# Surface energy and mean nearest-neighbour distance across films with (11-20) faces that contain copper

For 9 films with (11-20) faces that contain copper I calculated the surface energy and mean nearest-neighbour distance with PET-OMat-S, using UPET, and collected the results in the table below.

```
crystal            crystal structure   film  surface energy (J/m²)  mean nearest-neighbour distance (Å)
AlCu(11-20)                  WC type  6.9 Å                  1.173                               2.4993
InCuAuSb(11-20)                 P3m1  4.3 Å                  0.585                               2.6487
Cu2Au(11-20)               CdI2 type  7.0 Å                  1.194                               2.5119
Al2Cu(11-20)               CdI2 type  5.7 Å                  1.085                               2.4926
Ni2Cu(11-20)               CdI2 type  5.0 Å                  2.241                               2.4105
LaCuO2(11-20)                   R-3m  3.9 Å                  0.592                               1.9032
Al6CoNiCu2(11-20)               P3m1  8.1 Å                  1.473                               2.4130
CuCl(11-20)                 wurtzite  7.4 Å                  0.022                               2.2550
SrCuSb(11-20)               P6_3/mmc  4.5 Å                  0.663                               2.6895
```

If you sort by mean nearest-neighbour distance, SrCuSb(11-20) comes out on top with 2.6895 Å and LaCuO2(11-20) at the bottom with 1.9032 Å. In this table I can't see any clear relation between surface energy and mean nearest-neighbour distance. Although InCuAuSb(11-20) and LaCuO2(11-20) nearly match in surface energy (0.585 J/m², 0.592 J/m²), their mean nearest-neighbour distance values of 2.6487 Å and 1.9032 Å are clearly apart.